The table covers 7 crystals that contain oxygen. Its columns give the mean nearest-neighbour distance and minimum direct gap, computed with PBEsol+U in the unnamed code. One column is different: the mean atomic mass is taken from the formula, not from the calculations.

| crystal | structure | mean atomic mass (u) | mean nearest-neighbour distance (Å) | minimum direct gap (eV) |
|---|---|---|---|---|
| Ba2ZrSnO6 | Fm-3m | 58 | 2.242 | 4.2 |
| Sr2ZrGeO6 | Fm-3m | 44 | 2.091 | 4.3 |
| Sr2HfGeO6 | Fm-3m | 52 | 2.089 | 4.6 |
| Sr2TiGeO6 | Fm-3m | 39 | 2.067 | 3.0 |
| KLuTi2O6 | Amm2 | 41 | 2.010 | 3.1 |
| ZrTi3O8 | C222 | 30 | 1.946 | 2.6 |
| MgAlInO4 | R3m | 33 | 1.944 | 2.8 |

The largest minimum direct gap belongs to Sr2HfGeO6, with 4.6 eV. The smallest minimum direct gap belongs to ZrTi3O8, with 2.6 eV. On the whole, a crystal with a larger minimum direct gap also has a higher mean atomic mass. This is a tendency, not a law.

Sr2ZrGeO6 is an exception. Its minimum direct gap is larger than that of Ba2ZrSnO6 (4.3 eV against 4.2 eV). Yet its mean atomic mass is lower: 44 u against 58 u. Down one group of the periodic table the minimum direct gap climbs step by step: Sr2TiGeO6 3.0 eV, Sr2ZrGeO6 4.3 eV, Sr2HfGeO6 4.6 eV. Take the averages. The 3 crystals that contain titanium come to 2.9 eV in minimum direct gap, and the rest to 4.0 eV.